The table below lists elastic constant C11, bulk modulus and band gap for 9 crystals that contain oxygen, calculated with LDA in SIESTA 5.4.2.

| crystal | C11 (GPa) | bulk modulus (GPa) | band gap (eV) |
|---|---|---|---|
| Mg2ZnCdO4 (P4/mmm) | 301.85 | 178.17 | 0.3 |
| LiCu3O2 (R-3m) | 124.53 | 115.53 | 1.3 |
| Zn3CdO4 (P-43m) | 168.43 | 151.27 | 0.5 |
| MgO (rock salt) | 318.36 | 161.03 | 4.8 |
| GaPb2SbO6 (P4/mmm) | 326.30 | 172.91 | 0.4 |
| NaTaO3 (cubic perovskite) | 512.61 | 223.08 | 2.1 |
| WO3 (P6/mmm) | 405.20 | 193.03 | 0.4 |
| SrHfO3 (cubic perovskite) | 408.29 | 189.91 | 3.6 |
| Mg3NiO4 (Pm-3m) | 371.21 | 190.29 | 0.0 |

NaTaO3 has the highest bulk modulus, 223.08 GPa, and LiCu3O2 the lowest, 115.53 GPa. Crystals with a higher bulk modulus mostly have a higher elastic constant C11 as well. The tendency does not hold for Mg2ZnCdO4 and MgO. With bulk modulus values of 178.17 GPa and 161.03 GPa, the elastic constant C11 of Mg2ZnCdO4 is lower: 301.85 GPa against 318.36 GPa.